Here is what I got for 9 point defects in crystals that contain chlorine. The table lists their maximum gap near the Fermi level and maximum atomic spin moment, all calculated with PBEsol in Quantum ESPRESSO 7.5.

```
crystal      crystal structure                                                               defect  max. gap near the Fermi level (eV)  max. spin moment of an atom (μB)
BaCSNCl                 P2_1/m                                    N-on-C antisite, cell of 30 atoms                                1.14                               0.2
Cs2MnCl4                I4/mmm                                           Sb-doped, cell of 28 atoms                                0.77                               4.3
K2BrCl                    R-3m                                         Br vacancy, cell of 27 atoms                                3.70                               0.0
Na2HCl                    R-3m  S-doped, −0.8% biaxial strain in the (0001) plane, cell of 28 atoms                                3.67                               0.6
La2Br3Cl3                   Pm                                                             8.33% Se                                2.53                               0.6
CrH12IN4Cl2               C2/m                                           Br-doped, cell of 40 atoms                                2.10                               2.5
RbNiCl3               P6_3/mmc                                           Li-doped, cell of 30 atoms                                0.62                               1.3
NaCl                 rock salt                                           Se-doped, cell of 54 atoms                                3.57                               0.6
CsCl                 CsCl type                                    Cs interstitial, cell of 33 atoms                                3.98                               0.1
```

In general, the maximum atomic spin moment goes down as the maximum gap near the Fermi level goes up. Where the maximum gap near the Fermi level is larger, the maximum atomic spin moment tends to be smaller. One case that doesn't fit is S-doped Na2HCl compared with the N-on-C antisite in BaCSNCl. The maximum gap near the Fermi level of S-doped Na2HCl is 3.67 eV and that of the N-on-C antisite in BaCSNCl is 1.14 eV, but the maximum atomic spin moment of S-doped Na2HCl (0.6 μB) is larger than the 0.2 μB of the N-on-C antisite in BaCSNCl. The Cs interstitial in CsCl has the largest maximum gap near the Fermi level in the table at 3.98 eV, and Li-doped RbNiCl3 has the smallest maximum gap near the Fermi level at 0.62 eV.